## Density, lattice parameter a and band gap for a set of crystals with the rock-salt structure

We calculated density, lattice parameter a and band gap for 11 crystals with the rock-salt structure. The method was PBE+D2, and the program was Quantum ESPRESSO 7.5.

| crystal | density (g/cm³) | a (Å) | band gap (eV) |
|---|---|---|---|
| NaCl | 2.1 | 5.6575 | 5.1 |
| MgO | 3.6 | 4.2015 | 4.8 |
| AlN | 4.1 | 4.0471 | 4.5 |
| MgSe | 4.2 | 5.4677 | 1.8 |
| MgTe | 4.8 | 5.9405 | 0.4 |
| FeS | 5.2 | 4.8159 | 0.0 |
| TiN | 5.4 | 4.2402 | 0.0 |
| CdS | 6.2 | 5.3835 | 0.2 |
| CuI | 7.1 | 5.6311 | 0.0 |
| ZrN | 7.2 | 4.5909 | 0.0 |
| MoN | 9.0 | 4.3224 | 0.0 |

- MoN has the highest density in the table, at 9.0 g/cm³. NaCl has the lowest, at 2.1 g/cm³.
- Where the density is higher, the band gap is usually smaller.
- One exception involves CdS and FeS. Of the two, CdS has the higher density, 6.2 g/cm³ to 5.2 g/cm³. Its band gap, at 0.2 eV, is larger than the 0.0 eV of FeS.